# Young's modulus and density computed for a set of crystals of space group Cm that contain sulfur

This table records the Young's modulus and density obtained for 12 crystals of space group Cm that contain sulfur. All values were calculated with MACE-MPA-0 in MACE 0.3.16.

| crystal | Young's modulus (GPa) | density (g/cm³) |
|---|---|---|
| Tl3AsSe2S | 9.17 | 6.68 |
| AlGaIn6Te7S | 27.73 | 5.38 |
| Cd2Bi2S4IBr | 34.45 | 5.90 |
| Cd6TeSe4S | 36.55 | 5.20 |
| K2Pt4Se3S3 | 36.87 | 6.57 |
| In6TeC3S2 | 41.54 | 5.51 |
| Mg5HgSe5S | 43.86 | 3.82 |
| Sn4Te2SeS5 | 47.21 | 4.95 |
| Sn4Pb2Se5S | 50.90 | 6.48 |
| La4Te3SO4 | 55.65 | 6.36 |
| Zn4Cd2Se3S3 | 58.32 | 4.75 |
| Pt4Se3S5 | 59.92 | 7.40 |

The calculated density was highest for Pt4Se3S5 (7.40 g/cm³) and lowest for Mg5HgSe5S (3.82 g/cm³). Comparing density with Young's modulus for these crystals gave no clear tendency in either direction. Although Tl3AsSe2S and K2Pt4Se3S3 were nearly matched in density (6.68 g/cm³ against 6.57 g/cm³), the Young's modulus came out at 9.17 GPa for Tl3AsSe2S and 36.87 GPa for K2Pt4Se3S3.